Calculated values, PET-OMat-S in UPET: transverse speed of sound, elastic constant C13 and longitudinal speed of sound for 16 crystals of space group R-3, one row per crystal.

| crystal | transverse speed of sound (km/s) | C13 (GPa) | longitudinal speed of sound (km/s) |
|---|---|---|---|
| Li2TaNbO6 | 4.1 | 99.24 | 6.8 |
| FeNi3S8 | 3.7 | 64.01 | 6.5 |
| Ti2AlFeO6 | 3.4 | 84.03 | 7.0 |
| FeCo3Se8 | 3.1 | 69.17 | 5.3 |
| HfNiO3 | 3.0 | 93.15 | 5.7 |
| Ba2NiB6O12 | 3.0 | 29.17 | 5.2 |
| AlFeBi2O6 | 3.0 | 47.64 | 5.2 |
| CsAlC2O6 | 3.0 | 34.05 | 5.4 |
| La2TiRuO6 | 3.0 | 129.06 | 6.1 |
| TaAl10Cu | 2.7 | 61.67 | 5.5 |
| Ba2Zr2Ge3O12 | 2.7 | 57.69 | 5.3 |
| LiFePO4 | 2.6 | 41.68 | 5.8 |
| NiCu5Sn6 | 2.0 | 56.54 | 3.9 |
| Cu5AgSn6 | 1.8 | 50.07 | 3.5 |
| TlMo6Te8 | 1.7 | 14.45 | 3.0 |
| V3CrTe6 | 1.7 | 31.82 | 3.3 |

On the whole the longitudinal speed of sound goes up with the elastic constant C13, with some exceptions. Compare FeCo3Se8 and LiFePO4. The elastic constant C13 of FeCo3Se8 is higher (69.17 GPa against 41.68 GPa), and still its longitudinal speed of sound is lower (5.3 km/s against 5.8 km/s).

NiCu5Sn6 and CsAlC2O6 likewise do not fit. I get a higher elastic constant C13 for NiCu5Sn6 (56.54 GPa) than for CsAlC2O6 (34.05 GPa), and still the longitudinal speed of sound of NiCu5Sn6 (3.9 km/s) is lower than that of CsAlC2O6 (5.4 km/s). I get the lowest elastic constant C13 for TlMo6Te8 (14.45 GPa) and the highest elastic constant C13 for La2TiRuO6 (129.06 GPa). These calculations don't tell me whether all of these crystals can actually be made. Some exist only on paper.